Density of states near the Fermi level, formation energy and mean nearest-neighbour distance computed for a set of crystals of three elements

For this entry we calculated the density of states near the Fermi level, formation energy and mean nearest-neighbour distance of 11 crystals of three elements, using PBEsol as implemented in VASP 6.6.1.

| crystal | structure | DOS within 0.2 eV of the Fermi level (states/eV per atom) | formation energy (eV/atom) | mean nearest-neighbour distance (Å) |
|---|---|---|---|---|
| Y2HfNb | Pmm2 | 1.2 | 0.2611 | 3.03 |
| MnFe6Ni | P4/mmm | 1.3 | 0.0767 | 2.42 |
| Cu2AgSn | Pmmn | 0.3 | 0.0095 | 2.70 |
| NbW2Mo | P4mm | 0.4 | -0.0753 | 2.74 |
| Ag3PdSn4 | P2/m | 0.4 | -0.1456 | 2.75 |
| TiTaC2 | P6_3mc | 0.4 | -0.2429 | 2.07 |
| AlMo2B2 | Cmmm | 0.4 | -0.4990 | 2.12 |
| TiTaSi | P-62m | 0.8 | -0.6687 | 2.55 |
| LaSiGe | P6_3/mmc | 0.7 | -0.6760 | 2.72 |
| Ca2Au2Pb | P4/mbm | 0.4 | -0.6976 | 2.93 |
| MgNbPt2 | P4/mmm | 0.4 | -0.7639 | 2.77 |

No crystal in the table has a mean nearest-neighbour distance above that of Y2HfNb (3.03 Å) or below that of TiTaC2 (2.07 Å). Do not look for a trend between the mean nearest-neighbour distance and the formation energy here, because the table does not show one. Cu2AgSn and LaSiGe have nearly the same mean nearest-neighbour distance, 2.70 Å and 2.72 Å, but clearly different values of the formation energy, 0.0095 eV/atom and -0.6760 eV/atom.